**Electron affinity and mean nearest-neighbour distance of films that contain zinc**

Listed here are 7 films that contain zinc with their electron affinity and mean nearest-neighbour distance, calculated at the PBE level using the unnamed plane-wave code.

```
crystal              crystal structure                   film  electron affinity (eV)  mean nearest-neighbour distance (Å)
K4ZnP2(11-20)                     R-3m                 11.3 Å                    2.15                                2.785
ZnCd4Te5(100)                     Imm2                  4.6 Å                    3.41                                2.715
HgZnTe2(11-20)                     R3m                  9.1 Å                    4.10                                2.686
MgZn2Te3(11-20)                   P3m1                  6.7 Å                    3.49                                2.654
Zn2Cd2Hg2Te3S3(010)                  –  9 Å, S at the surface                    4.81                                2.547
Zn3CdS4(11-20)                       –  8 Å, S at the surface                    3.91                                2.323
ZnGeP2(110)                      I-42d                  3.9 Å                    4.38                                2.274
```

The table shows a general trend of smaller mean nearest-neighbour distances in crystals with larger electron affinities. Compared with MgZn2Te3(11-20), HgZnTe2(11-20) has a larger electron affinity, 4.10 eV against 3.49 eV. Its mean nearest-neighbour distance, however, is larger: 2.686 Å for HgZnTe2(11-20) and 2.654 Å for MgZn2Te3(11-20). Among these crystals, the electron affinity reaches its maximum of 4.81 eV for Zn2Cd2Hg2Te3S3(010) and its minimum of 2.15 eV for K4ZnP2(11-20).